Calculated formation energy and Fermi velocity for crystals that contain erbium

The table below lists the formation energy and Fermi velocity of 7 crystals that contain erbium, all calculated with PBEsol in VASP 6.6.1.

| crystal | formation energy (eV/atom) | mean Fermi velocity (×10⁵ m/s) |
|---|---|---|
| ErV (WC type) | 0.6285 | 0.9 |
| ErNb (WC type) | 0.4194 | 1.2 |
| ErTa (WC type) | 0.4190 | 1.1 |
| ErHf (WC type) | 0.1268 | 1.0 |
| ErSc (WC type) | 0.0504 | 0.7 |
| Er2ZnSi (P4/mmm) | -0.5399 | 0.8 |
| ErAuSn (half-Heusler) | -0.8447 | 0.7 |

There is a general tendency for the formation energy to be higher where the Fermi velocity is higher, with some exceptions. This does not hold for ErTa and ErV: the Fermi velocity of ErTa is higher (1.1 ×10⁵ m/s compared with 0.9 ×10⁵ m/s), but its formation energy is lower, 0.4190 eV/atom against 0.6285 eV/atom. Along ErV 0.6285 eV/atom, ErNb 0.4194 eV/atom, ErTa 0.4190 eV/atom, where a single element is replaced by the next one down its group, the formation energy drops steadily.